# Maximum shift of a host atom, outward shift of the neighbours, defect formation energy and maximum gap near the Fermi level for a set of oxygen vacancies

This table summarizes maximum shift of a host atom, outward shift of the neighbours, defect formation energy and maximum gap near the Fermi level of 8 oxygen vacancies, as computed at the PBEsol level with VASP.

```
crystal     crystal structure                                                                            defect  max. shift of a host atom (Å)  mean outward shift of neighbours (Å)  defect formation energy (eV)  max. gap near the Fermi level (eV)
ZrO2                   P2_1/c                                         O vacancy (3-fold site), cell of 23 atoms                           0.08                                 0.003                           1.0                                 2.9
SiO2                 I4_1/amd                                                       O vacancy, cell of 29 atoms                           0.09                                -0.059                           2.4                                 3.4
CdSb2O6                 P-31m                                                       O vacancy, cell of 26 atoms                           0.10                                -0.072                           3.5                                 1.3
Zn5CdO6                    R3                                         O vacancy (site 1 of 4), cell of 23 atoms                           0.24                                -0.144                           4.1                                 0.8
ScInO3               P6_3/mmc                                         O vacancy (4-fold site), cell of 29 atoms                           0.16                                 0.007                           4.7                                 1.2
Mg2Zn3O5                 Imm2                                         O vacancy (site 2 of 3), cell of 29 atoms                           0.26                                -0.102                           4.8                                 1.7
KNbO3                    Amm2  O vacancy (site 2 of 2), −1% biaxial strain in the (100) plane, cell of 29 atoms                           0.14                                 0.093                           5.3                                 1.7
Mg2Al3GaO8                 Cm                                         O vacancy (site 1 of 8), cell of 27 atoms                           0.19                                -0.009                           6.3                                 1.6
```

Across the set, defect formation energy spans 1.0 eV (the O vacancy in ZrO2) to 6.3 eV (the O vacancy in Mg2Al3GaO8). In general, defect formation energy and maximum shift of a host atom rise together in this set. An exception is the O vacancy in KNbO3, whose defect formation energy of 5.3 eV exceeds that of the O vacancy in Zn5CdO6 (4.1 eV), yet whose maximum shift of a host atom (0.14 Å) is smaller than that of the O vacancy in Zn5CdO6 (0.24 Å).

Here the defects carry no charge, and their energies assume atoms are exchanged with the pure elements.